# Table of effective electron mass, band gap and effective hole mass for crystals of four elements

Below are the effective electron mass, band gap and effective hole mass of 12 crystals of four elements. The calculations used rev-vdW-DF2 as implemented in CP2K 2026.2. The geometries used here come from earlier relaxations with r2SCAN.

| crystal | electron mass (mₑ) | band gap (eV) | hole mass (mₑ) |
|---|---|---|---|
| Sr2Ca2As2O (Cmm2) | 0.267 | 1.2 | 0.34 |
| Ge3Sn2Te4Se (R3m) | 0.302 | 0.4 | 0.38 |
| MgCd2HgS4 (I-42m) | 0.136 | 1.1 | 0.39 |
| MgZnSeS (P3m1) | 0.171 | 1.8 | 0.39 |
| Sc2AlInN4 (Pmm2) | 0.543 | 1.2 | 0.58 |
| AlGa4BN6 (P3m1) | 0.261 | 2.4 | 0.60 |
| ZnSiPbSe4 (I-4) | 0.652 | 1.0 | 0.71 |
| Ba2ZrSnO6 (Fm-3m) | 0.447 | 4.0 | 1.17 |
| KLiSn4Cl10 (I422) | 0.590 | 2.9 | 1.26 |
| Sr2TaAlO6 (P4/mmm) | 0.430 | 1.2 | 1.26 |
| Ba2ScNbO6 (P4/mmm) | 0.433 | 0.5 | 1.57 |
| Zr2HfTiO8 (I-42m) | 2.929 | 3.4 | 1.60 |

Crystals with a larger effective hole mass mostly have a larger effective electron mass as well. Ba2ScNbO6 and ZnSiPbSe4 go against this tendency. Ba2ScNbO6 has the larger effective hole mass (1.57 mₑ against 0.71 mₑ), yet its effective electron mass is smaller: 0.433 mₑ against 0.652 mₑ. For the 5 entries that contain oxygen, the mean effective hole mass comes to 1.19 mₑ. The other entries average 0.62 mₑ.